## Results for crystals of the WC type: volume per atom and density

We calculated the volume per atom and density of 11 crystals of the WC type with PBE, using the unnamed code. The values are collected below. Only the mean atomic mass is not a calculated value. It is derived from the formula.

```
crystal  volume per atom (Å³)  density (g/cm³)  mean atomic mass (u)
KI                      46.60              3.0                  83.0
EuBi                    36.06              8.3                 180.5
AlSn                    25.35              4.8                  72.8
CaB                     20.86              2.0                  25.4
GaAs                    20.59              5.8                  72.3
CdMo                    17.88              9.7                 104.2
TaOs                    16.19             19.0                 185.6
AgRh                    15.82             11.1                 105.4
HfC                     13.21             12.0                  95.3
TiC                     10.81              4.6                  29.9
TaH                     10.75             14.1                  91.0
```

Crystals with a higher mean atomic mass mostly have a higher density as well. EuBi and TaH break the pattern. EuBi has the higher mean atomic mass, 180.5 u to 91.0 u, but its density is lower, 8.3 g/cm³ to 14.1 g/cm³. EuBi is less dense than TaH even though its atoms are heavier. They take up more room, with a volume per atom of 36.06 Å³ against 10.75 Å³. Since density is mean atomic mass divided by volume per atom, this accounts for the difference. At the two ends of the density range are TaOs, with 19.0 g/cm³, and CaB, with 2.0 g/cm³.